**Crystals of three elements: band gaps**

Below are the band gaps of 10 crystals of three elements. The values come from HSE03 calculations done in VASP, not from measurement. The crystal structures were relaxed beforehand with PBE, a different method from the one used for these values. The mean atomic mass is not a result of the calculations. It follows directly from the formula.

| crystal | structure | mean atomic mass (u) | band gap (eV) |
|---|---|---|---|
| CoIrSi2 | P2_1 | 76.8 | 0.0 |
| In2AsP | R3m | 83.9 | 0.5 |
| AlIn5N6 | P31m | 57.1 | 1.0 |
| AlInAs2 | P-4m2 | 72.9 | 1.1 |
| Al4Sb3P | P-43m | 63.0 | 1.3 |
| Ga2InN3 | Imm2 | 49.4 | 1.5 |
| AlIn2P3 | I-4m2 | 58.3 | 1.8 |
| ZrGeO3 | Amm2 | 42.4 | 3.3 |
| V2Zn2O7 | C2/m | 31.3 | 3.4 |
| Rb2ZrF6 | P-3m1 | 41.8 | 8.7 |

As a rule, the band gap tends to be smaller where the mean atomic mass is higher. An example that does not fit is Al4Sb3P, whose mean atomic mass (63.0 u) is higher than that of AlIn5N6 (57.1 u), although its band gap (1.3 eV) is larger than that of AlIn5N6 (1.0 eV). The 5 crystals that contain indium have a mean band gap of 1.2 eV, the others one of 3.3 eV.